## Calculated Fermi velocity and density of states near the Fermi level for crystals of space group Immm

Calculations with optB88-vdW in VASP give the Fermi velocity and density of states near the Fermi level of 10 crystals of space group Immm. The table collects the results. Each structure had first been relaxed with a different method, PBEsol. The mean atomic mass is not a result of the calculations. It follows directly from the formula.

| crystal | mean atomic mass (u) | mean Fermi velocity (×10⁵ m/s) | DOS within 0.2 eV of the Fermi level (states/eV per atom) |
|---|---|---|---|
| VAu2 | 148.3 | 2.2 | 1.08 |
| VPt2 | 147.0 | 4.6 | 0.70 |
| NbWSi2 | 83.2 | 6.8 | 0.56 |
| TaNbSi2 | 82.5 | 7.4 | 0.48 |
| HfNbSi2 | 81.9 | 6.3 | 0.40 |
| ZrNbSi2 | 60.1 | 6.1 | 0.45 |
| VCu2 | 59.3 | 2.7 | 0.72 |
| VCo2 | 56.3 | 2.4 | 1.45 |
| VNi2 | 56.1 | 3.6 | 0.85 |
| TiNbSi2 | 49.2 | 5.2 | 0.49 |

At the top of the range lies TaNbSi2, with a Fermi velocity of 7.4 ×10⁵ m/s. At the bottom lies VAu2, with 2.2 ×10⁵ m/s. The density of states near the Fermi level and the Fermi velocity tend to move in opposite directions. Where the density of states near the Fermi level is higher, the Fermi velocity is mostly lower. Not every pair follows this. NbWSi2 has a density of states near the Fermi level of 0.56 states/eV per atom, and ZrNbSi2 one of 0.45 states/eV per atom. The Fermi velocity of NbWSi2 is higher, however, at 6.8 ×10⁵ m/s compared with 6.1 ×10⁵ m/s.